On the defect formation energy and density of states near the Fermi level of point defects in crystals that contain tungsten

We calculated the defect formation energy and density of states near the Fermi level of 15 point defects in crystals that contain tungsten with PBE in VASP. The table reports the results.

| crystal | crystal structure | defect | defect formation energy (eV) | DOS within 0.4 eV of the Fermi level (states/eV per atom) |
|---|---|---|---|---|
| WMo3C4 | Pmm2 | Mo vacancy (site 1 of 2), cell of 31 atoms | 5.9 | 0.32 |
| TaWC2 | Pmm2 | Ta vacancy, cell of 31 atoms | 4.9 | 0.46 |
| NbWMo2 | Cmm2 | W vacancy, cell of 35 atoms | 3.8 | 0.65 |
| Nb3W2C2N3 | P3m1 | O interstitial, cell of 41 atoms | 3.7 | 0.17 |
| Ru3WO8 | P2/m | C interstitial, cell of 25 atoms | 3.4 | 0.49 |
| WMo | Cmmm | Mo vacancy, cell of 31 atoms | 3.0 | 0.56 |
| Ta2W2Si7Ge | Imm2 | Si vacancy (site 4 of 7), cell of 23 atoms | 2.9 | 0.38 |
| TaWSe4 | – | Se vacancy (next to 1 Ta and 2 W), sheet, cell of 35 atoms | 2.8 | 0.47 |
| W3MoSi8 | Pmmm | Si vacancy (next to 2 Mo, 5 Si and 3 W), cell of 23 atoms | 2.7 | 0.37 |
| TiAl4W | Amm2 | W-on-Ti antisite, cell of 36 atoms | 1.5 | 0.60 |
| Ir2RuWO8 | Pmmm | Ir vacancy (site 2 of 2), cell of 23 atoms | 0.8 | 0.55 |
| Nb2W | P-3m1 | H interstitial, +1% biaxial strain in the (0001) plane, cell of 28 atoms | -0.1 | 0.84 |
| ZrHfTi2W8 | P3m1 | Zr-on-Ti antisite (next to 1 Hf, 3 Ti and 12 W), cell of 36 atoms | -0.5 | 0.58 |
| NbAl10W | P312 | Nb-on-Al antisite (site 1 of 5), cell of 36 atoms | -0.8 | 0.25 |
| TaWN2 | Imm2 | Ta-on-W antisite, cell of 32 atoms | -2.1 | 0.35 |

The density of states near the Fermi level ranges from 0.17 states/eV per atom for the O interstitial in Nb3W2C2N3 to 0.84 states/eV per atom for the H interstitial in Nb2W. Within this set, knowing the density of states near the Fermi level of a crystal says little about its defect formation energy. All defects considered here carry no charge. Their energies are given for exchange of atoms with the pure elements.